# Results for crystals that contain aluminium: Sommerfeld coefficient and quasiparticle mass enhancement

The following table gives calculated values for 13 crystals that contain aluminium: the Sommerfeld coefficient and quasiparticle mass enhancement, obtained with PBEsol+DMFT in w2dynamics 1.1.5 on the bands of Quantum ESPRESSO 7.5. Before these calculations, the structures had been relaxed with r2SCAN. The calculations assume a paramagnet at 600 K.

\begin{tabular}{lrrr}
\hline
crystal & structure & Sommerfeld coefficient γ (mJ/(K²·mol of atoms)) & mass enhancement \\
\hline
Al2NiCu & Heusler & 0.556 & 1.062 \\
AlRh & CsCl type & 0.594 & 1.070 \\
Al3Ni2Ag & P4/mmm & 0.733 & 1.099 \\
AlGaRh2 & R-3m & 0.741 & 1.084 \\
AlCo2Ge2 & P-3m1 & 0.947 & 1.244 \\
HfTi2AlN & Cmcm & 1.335 & 1.144 \\
TiAl10W & P312 & 1.342 & 1.181 \\
TiAl3 & P6\_3/mmc & 1.928 & 1.146 \\
AlPd7 & Fm-3m & 2.981 & 1.158 \\
Ti3Al & Cu3Au type & 2.995 & 1.265 \\
TiAl & Pmma & 3.113 & 1.281 \\
Nb6AlSnC2 & Fm-3m & 4.703 & 1.154 \\
AlFe6SnC2 & Fm-3m & 11.759 & 2.335 \\
\hline
\end{tabular}

There is a general trend in the table. When the Sommerfeld coefficient is larger, the quasiparticle mass enhancement is in most cases larger as well. An exception can be seen in TiAl3 and AlCo2Ge2. With a Sommerfeld coefficient of 1.928 mJ/(K²·mol of atoms) against 0.947 mJ/(K²·mol of atoms), TiAl3 has the larger Sommerfeld coefficient, and still its quasiparticle mass enhancement is smaller: 1.146 against 1.244 for AlCo2Ge2. The largest quasiparticle mass enhancement belongs to AlFe6SnC2, at 2.335. The smallest quasiparticle mass enhancement belongs to Al2NiCu, at 1.062.